This table lists the electron affinity, minimum direct gap and ionisation energy of 8 films with (11-20) faces, which I calculated with PBEsol in CP2K 2026.2.

| crystal | crystal structure | film | electron affinity (eV) | minimum direct gap (eV) | ionisation energy (eV) |
|---|---|---|---|---|---|
| MgGeO3(11-20) | R-3 | 5.0 Å | 4.507 | 2.69 | 7.10 |
| AlGa2N3(11-20) | P3m1 | 6.3 Å | 3.973 | 1.98 | 5.87 |
| ZnHg4Se5(11-20) | R3m | 6.4 Å | 4.482 | 0.89 | 5.37 |
| Si(11-20) | P6_3/mmc | 5.7 Å, H-capped | 2.890 | 2.58 | 5.21 |
| GaIn2SbAs2(11-20) | P3m1 | 8.6 Å | 3.922 | 0.83 | 4.75 |
| InCuO2(11-20) | R-3m | 5.0 Å | 4.408 | 0.35 | 4.70 |
| LaLuO3(11-20) | P3m1 | 3.7 Å | 1.551 | 3.04 | 4.48 |
| SnPbSeS(11-20) | R3m | 8.5 Å | 3.558 | 0.99 | 4.44 |

I find the highest ionisation energy for MgGeO3(11-20) (7.10 eV) and the lowest ionisation energy for SnPbSeS(11-20) (4.44 eV). Crystals with a larger electron affinity mostly have a higher ionisation energy as well.

This does not hold for InCuO2(11-20) and Si(11-20): InCuO2(11-20) has the larger electron affinity of the two, 4.408 eV against 2.890 eV, and still the lower ionisation energy, 4.70 eV against 5.21 eV. MgGeO3(11-20) and ZnHg4Se5(11-20) show how far apart the ionisation energy can be at nearly equal electron affinity: 4.507 eV and 4.482 eV for the electron affinity, 7.10 eV and 5.37 eV for the ionisation energy.